Computed density, formation energy and volume per atom of selected crystals that contain tin

The table below lists the density, formation energy and volume per atom of 9 crystals that contain tin, calculated with PET-OMat-S in UPET. Unlike the other columns, the mean atomic mass was not calculated. It is fixed by the formula of each crystal.

| crystal | structure | density (g/cm³) | mean atomic mass (u) | formation energy (eV/atom) | volume per atom (Å³) |
|---|---|---|---|---|---|
| RbTlSn2I6 | P4/mmm | 4.4 | 128.87 | -0.81 | 48.804 |
| SiGe5Sn2 | R3m | 4.9 | 78.58 | 0.06 | 26.518 |
| GeSn2Se3 | P-3m1 | 5.8 | 91.16 | -0.35 | 26.037 |
| Mg3SnPb2Se6 | C2/m | 6.0 | 89.99 | -0.84 | 25.099 |
| LaGe2Sn2 | P-3m1 | 6.3 | 104.32 | -0.32 | 27.481 |
| Ti2Sn2Pb3C3 | P3m1 | 7.7 | 99.08 | 1.01 | 21.245 |
| TlSn3N | Pm-3m | 8.1 | 114.90 | 0.42 | 23.476 |
| Co2AgSn | Heusler | 9.9 | 86.11 | 0.20 | 14.487 |
| Hf4Tl2Sn | Cmmm | 13.1 | 177.35 | 0.10 | 22.480 |

Crystals with a larger volume per atom tend to have a lower density, although the trend is not perfect. The trend does not hold everywhere. Compare LaGe2Sn2 and GeSn2Se3, with a volume per atom of 27.481 Å³ and 26.037 Å³ respectively. Although LaGe2Sn2 has the larger volume per atom, its density of 6.3 g/cm³ is higher than the 5.8 g/cm³ found for GeSn2Se3. Although LaGe2Sn2 has the larger volume per atom, it is the denser of the two because its atoms are heavier on average: 104.32 u against 91.16 u for GeSn2Se3. Since density is the mean atomic mass divided by the volume per atom, this accounts for the difference. Hf4Tl2Sn has the highest density in the table, at 13.1 g/cm³, whereas the lowest density belongs to RbTlSn2I6, at 4.4 g/cm³. The mean density is 5.7 g/cm³ among the 3 crystals that contain germanium and 8.2 g/cm³ among the remainder.

Not all of these crystals are necessarily obtainable in practice. Some exist only on paper, and calculations like these cannot settle the question.